## Table: band gaps of crystals with the zinc-blende structure

We look at 10 crystals with the zinc-blende structure. Their band gaps were calculated with r2SCAN+rVV10. The code was VASP. The structures used here come from an earlier relaxation with LDA. The mean atomic mass does not depend on the method. It follows from the formula.

```
crystal,mean atomic mass (u),band gap (eV)
MgO,20.15,4.4
AlN,20.49,3.9
VN,32.47,0.0
GaSi,48.90,0.0
SiGe,50.36,0.7
NbN,53.46,0.0
InSi,71.45,0.0
InAs,94.87,0.3
CdSe,95.69,1.1
CdTe,120.00,1.3
```

Sorting by band gap gives no clear order in mean atomic mass. The two look unrelated in this set.